Crystals that contain germanium, calculated Debye temperature, minimum optical phonon frequency and volume per atom

Calculations with PBEsol in the unnamed code were performed for 9 crystals that contain germanium, and the resulting Debye temperature, minimum optical phonon frequency and volume per atom are collected in the table below.

| crystal | structure | elastic Debye temperature (K) | min. optical phonon at Γ (cm⁻¹) | volume per atom (Å³) |
|---|---|---|---|---|
| ZrHfGe2O8 | Cm | 451.9 | 101.48 | 12.7 |
| FeCo3Ge | Cmcm | 468.1 | 100.49 | 11.1 |
| HfGeO4 | Pmn2_1 | 560.7 | 89.75 | 10.9 |
| LiLaGe | P6_3mc | 312.6 | 75.87 | 22.7 |
| Al2GeC | P6_3/mmc | 577.2 | 61.43 | 13.1 |
| ZnGeSb2 | I-42d | 241.5 | 47.62 | 28.1 |
| Cu2GeTe3 | Imm2 | 219.5 | 46.13 | 26.2 |
| Cu2HgGeTeSeS2 | Cm | 232.3 | 31.21 | 22.3 |
| Ba6SiGeO2 | P4/mmm | 240.4 | 14.67 | 29.7 |

For most entries, a higher minimum optical phonon frequency is accompanied by a smaller volume per atom. An exception is found in ZrHfGe2O8 and HfGeO4: ZrHfGe2O8 has the higher minimum optical phonon frequency of the two (101.48 cm⁻¹ against 89.75 cm⁻¹), yet its volume per atom is larger than that of HfGeO4 (12.7 Å³ against 10.9 Å³). Of the crystals listed, ZrHfGe2O8 has the highest minimum optical phonon frequency, at 101.48 cm⁻¹, and Ba6SiGeO2 the lowest, at 14.67 cm⁻¹.